**Point defects in crystals that contain zirconium and their calculated maximum atomic spin moment, gap between filled and empty levels and change in volume per atom**

This table gives the maximum atomic spin moment, gap between filled and empty levels and change in volume per atom of 6 point defects in crystals that contain zirconium, as obtained from LDA calculations carried out in the unnamed code.

```
crystal    crystal structure                                                              defect  max. spin moment of an atom (μB)  gap between filled and empty levels (eV)  change in volume (%)
Zr2HfTiO8                I-4                                          Bi-doped, cell of 48 atoms                             0.119                                      0.14                   1.5
ZrTiO4                 I-4m2   Sc-doped, −1% biaxial strain in the (001) plane, cell of 30 atoms                             0.176                                      0.00                   1.2
ZrSiGe2O8               C2/m                                          Bi-doped, cell of 48 atoms                             0.138                                      0.04                   1.2
ZrHfO4                 P-4m2                                                             6.25% N                             0.476                                      0.00                   0.6
ZrO2                P4_2/nmc                                           N-doped, cell of 24 atoms                             0.481                                      0.00                   0.6
ZrGeO4                  F222  N-doped, +1.5% biaxial strain in the (110) plane, cell of 30 atoms                             0.380                                      0.16                   0.6
```

In most cases, a larger maximum atomic spin moment goes together with a smaller change in volume per atom. The largest maximum atomic spin moment in the table belongs to N-doped ZrO2, with 0.481 μB, and the smallest maximum atomic spin moment to Bi-doped Zr2HfTiO8, with 0.119 μB.